# Computed defect formation energy and maximum gap near the Fermi level for point defects in crystals that contain zinc

The defect formation energy and maximum gap near the Fermi level of 15 point defects in crystals that contain zinc were computed with PBEsol in Quantum ESPRESSO 7.5. The table collects the results.

| crystal | crystal structure | defect | defect formation energy (eV) | max. gap near the Fermi level (eV) |
|---|---|---|---|---|
| Mg5ZnO6 | Cmmm | O vacancy (site 2 of 4), cell of 23 atoms | 6.81 | 1.57 |
| MgZn2Cd2S5 | R3m | Zn-on-Cd antisite (site 2 of 2), cell of 30 atoms | -0.45 | 1.53 |
| Zn2TeS | R3m | S vacancy, cell of 27 atoms | 3.28 | 0.85 |
| MgZnCdO3 | Cm | Cd vacancy (site 1 of 2), cell of 35 atoms | 5.03 | 0.94 |
| ZnSiO3 | C2/m | O vacancy (next to 3 Si and 1 Zn), cell of 29 atoms | 5.67 | 2.49 |
| ZnS | zinc blende | H interstitial, cell of 33 atoms | 2.36 | 1.70 |
| Zn4Cd2Te3Se3 | P3m1 | Zn vacancy (site 1 of 4), cell of 35 atoms | 2.15 | 0.32 |
| MgZn2Te3 | P-4m2 | Te vacancy (site 1 of 4), cell of 23 atoms | 2.84 | 1.27 |
| Mg4ZnO5 | R-3m | Zn-on-Mg antisite (site 2 of 2), cell of 40 atoms | 2.80 | 3.30 |
| HfZn2SnO6 | R3 | Sn-on-Hf antisite, cell of 40 atoms | 5.48 | 2.25 |
| Zn3CdO4 | P3m1 | O vacancy (site 1 of 4), cell of 31 atoms | 3.41 | 1.18 |
| MgZn3O4 | Pm-3m | Zn-on-Mg antisite, cell of 32 atoms | 2.91 | 1.12 |
| Mg2ZnO3 | C2/m | Zn-on-Mg antisite, −1% biaxial strain in the (11-20) plane, cell of 24 atoms | 2.83 | 2.72 |
| MgZnCd2O4 | R3m | Mg-on-Cd antisite (site 2 of 2), cell of 32 atoms | -3.37 | 0.41 |
| MgZnSe2 | P3m1 | Zn-on-Mg antisite (site 2 of 3), cell of 36 atoms | 1.09 | 1.51 |

The defect formation energy shows no clear trend with the maximum gap near the Fermi level. Crystals that contain cadmium (5 of them) have a mean maximum gap near the Fermi level of 0.88 eV, compared with 1.88 eV for the others. The maximum gap near the Fermi level ranges from 0.32 eV for the Zn vacancy in Zn4Cd2Te3Se3 to 3.30 eV for the Zn-on-Mg antisite in Mg4ZnO5. All defects are neutral, and their energies refer to exchange of atoms with the pure elements.